The table covers 12 crystals of space group Cmmm that contain tin. For each one it lists the bulk modulus, shear modulus and mean nearest-neighbour distance, as calculated in UPET 0.3.1 with PET-OMat-S.

\begin{tabular}{lrrr}
\hline
crystal & bulk modulus (GPa) & shear modulus (GPa) & mean nearest-neighbour distance (Å) \\
\hline
SnSiO4 & 217.5 & 118 & 1.853 \\
HfSnO4 & 189.2 & 79 & 2.092 \\
MoSnS4 & 75.6 & 29 & 2.451 \\
Fe2CoSn3 & 85.0 & 34 & 2.627 \\
Ge3SnSe4 & 54.4 & 31 & 2.847 \\
Hf4TlSn2 & 103.8 & 51 & 2.887 \\
Hf4Tl2Sn & 102.0 & 58 & 2.891 \\
CaSnS2 & 54.6 & 31 & 2.893 \\
SnPb3S4 & 52.9 & 27 & 2.966 \\
Mg3Sn & 45.0 & 24 & 3.095 \\
Mg2InSn & 43.4 & 11 & 3.192 \\
MgIn2Sn & 40.6 & 8 & 3.227 \\
\hline
\end{tabular}

If we sort the table by shear modulus, SnSiO4 comes out on top with 118 GPa and MgIn2Sn at the bottom with 8 GPa. You will see that bulk modulus and shear modulus tend to rise together: where the bulk modulus is higher, the shear modulus is mostly higher as well. The tendency does not hold everywhere. Take MoSnS4 and Ge3SnSe4: MoSnS4 has the higher bulk modulus, 75.6 GPa against 54.4 GPa, but its shear modulus of 29 GPa is lower than the 31 GPa of Ge3SnSe4. Averaged over the 3 crystals that contain magnesium, the shear modulus is 14 GPa, compared with 51 GPa for the remaining ones.